### Electron affinity, band gap and ionisation energy for a set of films with (11-20) faces

This table lists the electron affinity, band gap and ionisation energy of 19 films with (11-20) faces. All values were calculated with HSE06 in VASP. The structures used here are not relaxed with the same method. They were relaxed earlier with LDA.

```
crystal           crystal structure             film  electron affinity (eV)  band gap (eV)  ionisation energy (eV)
Y3C2Br(11-20)                 P-3m1            7.2 Å                   1.840           1.00                     2.8
CaBe2As2(11-20)               P-3m1            9.5 Å                   2.712           1.60                     4.3
Al2BiAs(11-20)                  R3m            8.4 Å                   3.793           1.21                     5.0
AlGaPN(11-20)                  P3m1            8.6 Å                   3.227           2.08                     5.3
AlBAs2(11-20)                   R3m            9.1 Å                   4.305           1.01                     5.3
Ga3SbP2(11-20)                 P3m1            7.9 Å                   3.859           1.47                     5.3
In3AsP2(11-20)                 P3m1            6.3 Å                   4.425           1.06                     5.5
Al2SbAs(11-20)                  R3m            6.2 Å                   4.884           0.60                     5.5
GaAlAs2(11-20)                  R3m            6.0 Å                   4.785           0.80                     5.6
Zn2AsBr(11-20)                  R3m            8.1 Å                   3.573           2.11                     5.7
Si(11-20)                  P6_3/mmc  5.7 Å, H-capped                   2.743           2.95                     5.7
GaInAsP(11-20)                  R3m            4.0 Å                   3.353           2.40                     5.8
InN(11-20)                 wurtzite            7.0 Å                   4.496           1.31                     5.8
AlInAsP(11-20)                  R3m            4.1 Å                   3.418           2.55                     6.0
NaLuS2(11-20)                  R-3m            3.8 Å                   2.333           4.14                     6.5
ZnS(11-20)                      R3m            3.7 Å                   2.580           4.29                     6.9
Mg4Se3S(11-20)                  R3m            8.2 Å                   3.000           3.96                     7.0
InGaZnO4(11-20)                 R3m            8.2 Å                   3.971           3.14                     7.1
Li5Br2Cl3(11-20)               R-3m            3.6 Å                   1.584           5.93                     7.5
```

The highest ionisation energy here is that of Li5Br2Cl3(11-20), 7.5 eV, and the lowest is that of Y3C2Br(11-20), 2.8 eV. Across the table, a higher ionisation energy tends to go with a larger band gap. GaAlAs2(11-20) and CaBe2As2(11-20) are an example where the tendency fails: the ionisation energy of GaAlAs2(11-20) is higher (5.6 eV against 4.3 eV), and still its band gap, 0.80 eV, is smaller than the 1.60 eV found for CaBe2As2(11-20). The mean ionisation energy is 6.8 eV among the 3 crystals that contain sulfur and 5.5 eV among the others. A nearly equal ionisation energy does not mean a similar band gap. GaAlAs2(11-20) has 5.6 eV and 0.80 eV, Si(11-20) has 5.7 eV and 2.95 eV.